**Table of maximum shift of a host atom and outward shift of the neighbours for point defects in crystals that contain arsenic**

This table holds calculated values for 10 point defects in crystals that contain arsenic. It gives their maximum shift of a host atom and outward shift of the neighbours. SevenNet-0+D3(BJ) in SevenNet was used.

```
crystal         crystal structure                                             defect  max. shift of a host atom (Å)  mean outward shift of neighbours (Å)
Al2In3As2P3                   R3m        As vacancy (next to 4 Al), cell of 29 atoms                          0.582                                 −0.34
AlGa2InAsP3                    Pm                       As vacancy, cell of 31 atoms                          0.979                                 −0.38
GaInAs2                       R3m                In-on-Ga antisite, cell of 28 atoms                          0.138                                  0.14
Al5As3P2                      R3m   As-on-P antisite (site 1 of 2), cell of 40 atoms                          0.087                                  0.07
In3SbAs2                       Pm  Sb-on-In antisite (site 1 of 6), cell of 24 atoms                          0.214                                  0.06
Al4GaInAs2P4                   C2         Al vacancy (site 4 of 4), cell of 47 atoms                          0.398                                 −0.33
In2AsP                         Pm   P-on-In antisite (site 6 of 6), cell of 24 atoms                          0.238                                 −0.22
Ga8Sb2As3P3                    Pm         Ga vacancy (site 6 of 8), cell of 31 atoms                          0.528                                 −0.32
Ga5InAs6                       Cm         Ga vacancy (site 4 of 5), cell of 23 atoms                          0.360                                 −0.30
AlGa10InAs2P10                 P1         P vacancy (site 6 of 10), cell of 23 atoms                          0.416                                 −0.27
```

- The outward shift of the neighbours ranges from −0.38 Å for the As vacancy in AlGa2InAsP3 to 0.14 Å for the In-on-Ga antisite in GaInAs2.
- Crystals with a larger maximum shift of a host atom mostly have a smaller outward shift of the neighbours.
- The tendency does not hold for the In-on-Ga antisite in GaInAs2 and the As-on-P antisite in Al5As3P2. The maximum shift of a host atom of the In-on-Ga antisite in GaInAs2 is larger (0.138 Å, against 0.087 Å for the As-on-P antisite in Al5As3P2). Its outward shift of the neighbours is larger (0.14 Å, against 0.07 Å).
- The mean outward shift of the neighbours is −0.26 Å for the crystals that contain phosphorus. There are 7 of them. The mean for all other crystals is −0.03 Å.